**Calculated formation energy, volume per atom and density of crystals that contain bismuth**

We calculated the formation energy, volume per atom and density of 7 crystals that contain bismuth with PBEsol, using VASP, and list them in the following table. The listed mean atomic mass derives from composition alone, not from the calculations.

\begin{tabular}{lrrrrr}
\hline
crystal & structure & formation energy (eV/atom) & volume per atom (Å³) & density (g/cm³) & mean atomic mass (u) \\
\hline
MnCdBi2 & P4/nmm & 0.2622 & 23.7 & 10.23 & 146 \\
Bi4Te3Se3 & C2 & -0.1837 & 30.7 & 7.89 & 146 \\
CuBiTe2 & R-3m & -0.0568 & 25.7 & 8.52 & 132 \\
PtSnBi2O6 & R-3 & -1.0283 & 14.3 & 9.62 & 83 \\
GeBiSbS4 & I-4m2 & -0.2262 & 23.1 & 5.46 & 76 \\
Fe2BiAsO6 & R3 & -1.2142 & 11.7 & 6.98 & 49 \\
Na2BiPO6 & R-3 & -1.5063 & 10.7 & 5.92 & 38 \\
\hline
\end{tabular}

Across the table, a larger volume per atom and a higher mean atomic mass generally occur together. Compared with MnCdBi2, CuBiTe2 has a larger volume per atom (25.7 Å³ versus 23.7 Å³) and yet a lower mean atomic mass (132 u versus 146 u). Averaged over the 3 crystals that contain oxygen, the volume per atom is 12.2 Å³, against 25.8 Å³ for the rest.